The table below gives volume per atom and shear modulus for 9 crystals that contain phosphorus, calculated with MACE-MPA-0 using MACE. No calculation went into the mean atomic mass. It is derived from the formula of each crystal.

| crystal | structure | mean atomic mass (u) | volume per atom (Å³) | shear modulus (GPa) |
|---|---|---|---|---|
| Ta3Nb3As2P4 | Cm | 91.3 | 16.16 | 117.4 |
| AlGaTlP3 | P3m1 | 65.7 | 22.90 | 29.4 |
| Al2In2As3P | Amm2 | 67.4 | 25.54 | 27.2 |
| Ga6Sb3As2P | P31m | 80.4 | 26.31 | 29.4 |
| In2CdGeP4 | I-42m | 67.3 | 24.89 | 25.6 |
| B12SbP | R3m | 20.2 | 9.80 | 107.7 |
| ZrHfNiP | Pm | 89.8 | 16.36 | 77.1 |
| Al4As3P | Cm | 45.5 | 22.66 | 37.1 |
| Al3GaPN3 | P3m1 | 28.0 | 12.75 | 71.0 |

Across the table, a higher shear modulus tends to go with a smaller volume per atom. Ga6Sb3As2P and In2CdGeP4 go against this tendency. Ga6Sb3As2P has the higher shear modulus of the two (29.4 GPa against 25.6 GPa), yet its volume per atom (26.31 Å³) is larger than that of In2CdGeP4 (24.89 Å³). Of the crystals listed, Ga6Sb3As2P has the largest volume per atom (26.31 Å³) and B12SbP the smallest (9.80 Å³).